### Change in volume per atom and distance to the site's neighbours across boron-doped crystals

The table below lists the change in volume per atom and distance to the site's neighbours of 8 boron-doped crystals, calculated with r2SCAN+rVV10 in the unnamed code.

| crystal | crystal structure | defect | change in volume (%) | mean distance to neighbours (Å) |
|---|---|---|---|---|
| Ge | P6_3/mmc | B-doped, cell of 48 atoms | -2.081 | 2.1335 |
| GeSb2Te4 | R3m | B-doped, cell of 28 atoms | -0.937 | 2.8682 |
| HgTe | zinc blende | B-doped, cell of 32 atoms | -3.000 | 2.3311 |
| W2N3 | P6_3/mmc | B-doped, cell of 40 atoms | -0.397 | 1.5438 |
| ZnS | P6_3mc | B-doped, cell of 36 atoms | -1.817 | 1.9706 |
| SnSe2 | CdI2 type | B-doped, cell of 27 atoms | 0.340 | 2.5319 |
| C | Fmmm | B-doped, cell of 64 atoms | 0.871 | 1.4811 |
| InSe | P6_3/mmc | B-doped, cell of 32 atoms | -1.184 | 2.2719 |

The distance to the site's neighbours is largest for B-doped GeSb2Te4, where it reaches 2.8682 Å, and smallest for B-doped C, where it comes to 1.4811 Å. Comparing the change in volume per atom with the distance to the site's neighbours, we find no clear pattern connecting the two for these crystals.